The elastic constant C12, lattice parameter c and shear modulus of 10 crystals of space group I-4m2 are collected here. Each value is the result of a calculation with EAM in LAMMPS.

```
crystal  C12 (GPa)  c (Å)  shear modulus (GPa)
FeCoPt2      210.7  7.305                   58
CoNiPt2      206.8  7.417                   60
FeCoPd2      176.8  7.517                   54
CoNi2Pd      143.0  7.289                   57
FeCo2Ni      142.3  7.063                   57
CoNi2Cu      140.9  7.098                   75
FeCoNi2      137.6  7.046                   63
Cu2AgPt      123.6  7.617                   42
CoNiCu2      119.8  7.111                   68
NiCu2Ag      110.1  7.541                   20
```

Among these crystals, CoNi2Cu has the highest shear modulus (75 GPa) and NiCu2Ag the lowest shear modulus (20 GPa). There is a broad trend in the table. A higher shear modulus tends to go with a smaller lattice parameter c, though not in every case. CoNiPt2 and FeCo2Ni go against this. Although CoNiPt2 has the higher shear modulus of the two (60 GPa and 57 GPa), its lattice parameter c of 7.417 Å is larger than the 7.063 Å of FeCo2Ni. One element is exchanged down its group, and the shear modulus goes up at some steps and not at others: FeCoNi2 63 GPa, FeCoPd2 54 GPa, FeCoPt2 58 GPa.